Tin-doped crystals: change in volume per atom, distance to the site's neighbours and density of states near the Fermi level

The table lists the change in volume per atom, distance to the site's neighbours and density of states near the Fermi level of 9 tin-doped crystals. All values were calculated with PBE in the unnamed plane-wave code.

| crystal | crystal structure | defect | change in volume (%) | mean distance to neighbours (Å) | DOS within 0.4 eV of the Fermi level (states/eV per atom) |
|---|---|---|---|---|---|
| W3MoSi8 | C2/m | Sn-doped, cell of 36 atoms | 1.952 | 2.7215 | 0.15 |
| Ba2Hg3Pd7O14 | C2/m | Sn-doped, cell of 26 atoms | 2.501 | 2.0563 | 0.22 |
| Al13Os4 | C2/m | Sn-doped, cell of 34 atoms | 1.588 | 2.8462 | 0.23 |
| ScBAs2 | Cm | Sn-doped, cell of 36 atoms | 2.039 | 3.1275 | 0.27 |
| LaAl3Ag | I4mm | Sn-doped, cell of 45 atoms | 0.858 | 2.8090 | 0.32 |
| Al3Ga2 | C2/m | Sn-doped, cell of 40 atoms | 1.711 | 3.0088 | 0.38 |
| InSb | Cmcm | Sn-doped, cell of 24 atoms | −0.338 | 3.1433 | 0.42 |
| Ti3VSi2Ge2 | Pmmm | Sn-doped, cell of 32 atoms | 1.575 | 2.8620 | 0.70 |
| Co3Ge2 | P-6m2 | Sn-doped, cell of 30 atoms | 1.564 | 2.6262 | 1.07 |

In this table, the change in volume per atom mostly falls as the density of states near the Fermi level rises. A few crystals may depart from this. The trend does not hold for Sn-doped Ti3VSi2Ge2 and Sn-doped LaAl3Ag. Sn-doped Ti3VSi2Ge2 has a higher density of states near the Fermi level than Sn-doped LaAl3Ag (0.70 states/eV per atom and 0.32 states/eV per atom). Its change in volume per atom of 1.575 % is still larger than the 0.858 % of Sn-doped LaAl3Ag. Of all crystals listed, Sn-doped Ba2Hg3Pd7O14 has the largest change in volume per atom (2.501 %). Sn-doped InSb has the smallest change in volume per atom (−0.338 %).